## Density, lattice parameter a, maximum zone-centre phonon frequency without LO shift and elastic constant C11 of crystals with the Heusler structure

The density, lattice parameter a, maximum zone-centre phonon frequency without LO shift and elastic constant C11 shown here for 11 crystals with the Heusler structure were obtained by calculation, with PET-OMat-S as the method and UPET as the program.

\begin{tabular}{lrrrr}
\hline
crystal & density (g/cm³) & a (Å) & max. phonon at Γ, no LO shift (cm⁻¹) & C11 (GPa) \\
\hline
NiRuGe2 & 9.207 & 6.04 & 174.7 & 142.09 \\
NbV2W & 10.308 & 6.25 & 258.7 & 259.50 \\
AlCu2Ag & 7.752 & 6.08 & 232.4 & 123.14 \\
Hf2TiMo & 10.954 & 6.72 & 175.8 & 132.11 \\
NbCo2Pt & 12.332 & 6.02 & 170.3 & 179.10 \\
TaNbMo2 & 11.443 & 6.47 & 241.2 & 342.52 \\
Ta2GaMo & 13.021 & 6.46 & 203.2 & 164.13 \\
AlCu2Ru & 8.167 & 5.92 & 266.4 & 159.11 \\
GaNi2Ru & 9.596 & 5.84 & 199.4 & 150.14 \\
MnAg2Sn & 8.644 & 6.69 & 137.1 & 72.26 \\
AlOs2W & 16.728 & 6.17 & 291.4 & 308.22 \\
\hline
\end{tabular}

- No crystal in the table exceeds TaNbMo2 in elastic constant C11, which reaches 342.52 GPa there, and none falls below MnAg2Sn, at 72.26 GPa.
- On the whole, crystals with a higher density also have a higher elastic constant C11, though the pattern is not without exceptions.
- One exception is Hf2TiMo compared with AlCu2Ru. Although the density of Hf2TiMo is higher, at 10.954 g/cm³ against 8.167 g/cm³, its elastic constant C11 of 132.11 GPa is lower than the 159.11 GPa of AlCu2Ru.
- The mean elastic constant C11 is 260.37 GPa for the 3 crystals that contain niobium and 156.40 GPa for all the others.